This table gives calculated values, not measured ones: the Fermi velocity and density of states near the Fermi level of 8 crystals that contain carbon, obtained with optB88-vdW in VASP 6.6.1.

| crystal | structure | mean Fermi velocity (×10⁵ m/s) | DOS within 0.2 eV of the Fermi level (states/eV per atom) |
|---|---|---|---|
| TiMoC | P3m1 | 2.06 | 0.63 |
| Ti2CN | P-6m2 | 4.28 | 0.38 |
| HfAlC2 | R-3m | 4.46 | 0.54 |
| ZrC | rock salt | 5.58 | 0.15 |
| W2C | CdI2 type | 6.63 | 0.49 |
| TaC | zinc blende | 6.75 | 0.37 |
| TaNbC2 | R-3m | 6.97 | 0.35 |
| Hf2CN | R-3m | 8.87 | 0.23 |

In general, the density of states near the Fermi level falls as the Fermi velocity rises, although not in every case. The tendency does not hold between TaC and ZrC: the Fermi velocity is 6.75 ×10⁵ m/s for TaC and 5.58 ×10⁵ m/s for ZrC, but the density of states near the Fermi level is 0.37 states/eV per atom for TaC and 0.15 states/eV per atom for ZrC, so TaC has the higher density of states near the Fermi level. The highest density of states near the Fermi level belongs to TiMoC (0.63 states/eV per atom), the lowest to ZrC (0.15 states/eV per atom).